**Computed effective electron mass and formation energy for crystals that contain gallium**

The table below holds the effective electron mass and formation energy of 9 crystals that contain gallium. All values were calculated with LDA in CP2K.

```
crystal     structure  electron mass (mₑ)  formation energy (eV/atom)
ZnGa2SiAs4      I-42m               0.052                      -0.251
AlGa5As6         P31m               0.048                      -0.347
Al2GaAs3         P3m1               0.081                      -0.443
YAlGa2P4           Pm               0.394                      -0.522
GaSe            P-6m2               0.097                      -0.568
AlGaIn2S6          R3               0.105                      -0.818
ScAl3Ga2N6         Cm               0.438                      -1.429
Sc2AlGaN4         R3m               0.355                      -1.652
LaYGa2O6          R32               0.536                      -2.977
```

The formation energy of ZnGa2SiAs4, -0.251 eV/atom, is the highest in the table, and that of LaYGa2O6, -2.977 eV/atom, is the lowest. Where the effective electron mass is larger, the formation energy is mostly lower.

A counterexample is YAlGa2P4, whose effective electron mass of 0.394 mₑ is larger than the 0.105 mₑ of AlGaIn2S6, while its formation energy, -0.522 eV/atom, is higher than the -0.818 eV/atom found for AlGaIn2S6. A mean formation energy of -0.347 eV/atom holds for the 3 crystals that contain arsenic, and one of -1.328 eV/atom for the others.